Values of density, formation energy, minimum direct gap and mean nearest-neighbour distance for 13 crystals of three elements follow. They were calculated with rev-vdW-DF2 in VASP 6.6.1.

```json
[
  {"crystal": "Zn2SnTe3 (P3m1)", "density (g/cm³)": 5.22, "formation energy (eV/atom)": -0.2538, "minimum direct gap (eV)": 1.0, "mean nearest-neighbour distance (Å)": 2.72},
  {"crystal": "WTeSe (Pnnm)", "density (g/cm³)": 9.35, "formation energy (eV/atom)": -0.2897, "minimum direct gap (eV)": 0.9, "mean nearest-neighbour distance (Å)": 2.61},
  {"crystal": "Ge5Sn3Se8 (P1)", "density (g/cm³)": 5.59, "formation energy (eV/atom)": -0.3283, "minimum direct gap (eV)": 0.8, "mean nearest-neighbour distance (Å)": 2.62},
  {"crystal": "Ga2SeS (P-6m2)", "density (g/cm³)": 4.45, "formation energy (eV/atom)": -0.6413, "minimum direct gap (eV)": 1.0, "mean nearest-neighbour distance (Å)": 2.41},
  {"crystal": "CdPbI4 (P2/m)", "density (g/cm³)": 5.84, "formation energy (eV/atom)": -0.8894, "minimum direct gap (eV)": 2.3, "mean nearest-neighbour distance (Å)": 3.07},
  {"crystal": "ZrPtS4 (P2/m)", "density (g/cm³)": 5.64, "formation energy (eV/atom)": -1.0015, "minimum direct gap (eV)": 0.8, "mean nearest-neighbour distance (Å)": 2.46},
  {"crystal": "SiCO4 (Cmmm)", "density (g/cm³)": 3.80, "formation energy (eV/atom)": -1.0711, "minimum direct gap (eV)": 2.1, "mean nearest-neighbour distance (Å)": 1.64},
  {"crystal": "ZnGeO2 (Cm)", "density (g/cm³)": 5.29, "formation energy (eV/atom)": -1.2810, "minimum direct gap (eV)": 2.3, "mean nearest-neighbour distance (Å)": 1.92},
  {"crystal": "Zn2SO4 (P2/c)", "density (g/cm³)": 3.82, "formation energy (eV/atom)": -1.2866, "minimum direct gap (eV)": 3.1, "mean nearest-neighbour distance (Å)": 1.67},
  {"crystal": "LiBiO2 (P4mm)", "density (g/cm³)": 7.29, "formation energy (eV/atom)": -1.5783, "minimum direct gap (eV)": 1.8, "mean nearest-neighbour distance (Å)": 2.06},
  {"crystal": "MgSnO2 (Pmm2)", "density (g/cm³)": 4.25, "formation energy (eV/atom)": -1.9357, "minimum direct gap (eV)": 1.4, "mean nearest-neighbour distance (Å)": 2.05},
  {"crystal": "TiGeO4 (P-4m2)", "density (g/cm³)": 5.14, "formation energy (eV/atom)": -2.3769, "minimum direct gap (eV)": 2.0, "mean nearest-neighbour distance (Å)": 1.86},
  {"crystal": "ZrGeO4 (P-4m2)", "density (g/cm³)": 5.85, "formation energy (eV/atom)": -2.5024, "minimum direct gap (eV)": 1.0, "mean nearest-neighbour distance (Å)": 1.96}
]
```

Crystals with a larger mean nearest-neighbour distance mostly have a higher formation energy. MgSnO2 is an exception: its mean nearest-neighbour distance is larger than that of SiCO4 (2.05 Å against 1.64 Å), yet its formation energy is lower (-1.9357 eV/atom against -1.0711 eV/atom). CdPbI4 and WTeSe also depart from the tendency: the mean nearest-neighbour distance of CdPbI4 is larger (3.07 Å against 2.61 Å), but its formation energy is lower (-0.8894 eV/atom against -0.2897 eV/atom). The formation energy is highest for Zn2SnTe3 (-0.2538 eV/atom) and lowest for ZrGeO4 (-2.5024 eV/atom).